# Table of minimum direct gap and ionisation energy for films with (11-20) faces

Listed below are 11 films with (11-20) faces together with their minimum direct gap and ionisation energy, as obtained from calculations with PBE in VASP 6.6.1.

<table>
<tr><th>crystal</th><th>crystal structure</th><th>film</th><th>minimum direct gap (eV)</th><th>ionisation energy (eV)</th></tr>
<tr><td>InSb(11-20)</td><td>wurtzite</td><td>7.0 Å</td><td>1.095</td><td>4.91</td></tr>
<tr><td>AlB3N4(11-20)</td><td>P3m1</td><td>5.4 Å</td><td>2.575</td><td>5.47</td></tr>
<tr><td>SiGe(11-20)</td><td>R3m</td><td>13.9 Å, H-capped</td><td>0.832</td><td>4.50</td></tr>
<tr><td>SnPbTe2(11-20)</td><td>R-3m</td><td>9.2 Å</td><td>0.794</td><td>4.62</td></tr>
<tr><td>TiHgN2(11-20)</td><td>P3m1</td><td>6.9 Å</td><td>1.503</td><td>4.56</td></tr>
<tr><td>TiZnO3(11-20)</td><td>R3c</td><td>10.3 Å</td><td>2.155</td><td>6.84</td></tr>
<tr><td>Mg2AsI(11-20)</td><td>R3m</td><td>8.9 Å</td><td>1.423</td><td>5.08</td></tr>
<tr><td>ZnHgSe2(11-20)</td><td>R3m</td><td>6.3 Å</td><td>1.125</td><td>5.57</td></tr>
<tr><td>Ga2O3(11-20)</td><td>R-3</td><td>10.2 Å</td><td>2.055</td><td>7.64</td></tr>
<tr><td>Ga5In10As11N4(11-20)</td><td>–</td><td>11 Å, N at the surface</td><td>0.163</td><td>4.74</td></tr>
<tr><td>AlCuNCl(11-20)</td><td>P3m1</td><td>4.9 Å</td><td>1.080</td><td>5.03</td></tr>
</table>

Ordering the crystals by minimum direct gap shows that the ionisation energy mostly follows. Those with a larger minimum direct gap usually have a higher ionisation energy. A counterexample is provided by TiHgN2(11-20) and AlCuNCl(11-20). The former has the larger minimum direct gap, 1.503 eV as opposed to 1.080 eV, but the lower ionisation energy, 4.56 eV as opposed to 5.03 eV. The largest minimum direct gap in the table belongs to AlB3N4(11-20) (2.575 eV), whereas the smallest minimum direct gap is found for Ga5In10As11N4(11-20) (0.163 eV).